The values of density of states near the Fermi level, outward shift of the neighbours and maximum shift of a host atom shown here for 6 point defects in crystals that contain oxygen come from r2SCAN calculations carried out in the unnamed plane-wave code.

```
crystal	crystal structure	defect	DOS within 0.4 eV of the Fermi level (states/eV per atom)	mean outward shift of neighbours (Å)	max. shift of a host atom (Å)
TaWO4	P-42_1m	O vacancy (next to 2 Ta and 1 W), cell of 23 atoms	0.361	-0.137	0.37
Ti5Ge3O	P6_3/mcm	O vacancy, cell of 35 atoms	0.557	0.034	0.08
LaCu7O12	Im-3	O vacancy, cell of 39 atoms	0.409	0.042	0.15
NbVO4	I4_1md	Nb vacancy, cell of 35 atoms	0.085	0.166	0.31
RuBi6O12	R-3	Bi vacancy, cell of 37 atoms	0.211	0.248	0.61
NbV3O8	Cmmm	O vacancy (site 3 of 3), cell of 23 atoms	0.274	0.282	0.39
```

Crystals with a larger maximum shift of a host atom mostly show a lower density of states near the Fermi level, with some exceptions. One exception is the O vacancy in NbV3O8 against the Nb vacancy in NbVO4: the O vacancy in NbV3O8 has the larger maximum shift of a host atom (0.39 Å against 0.31 Å), yet its density of states near the Fermi level is higher, at 0.274 states/eV per atom compared with 0.085 states/eV per atom.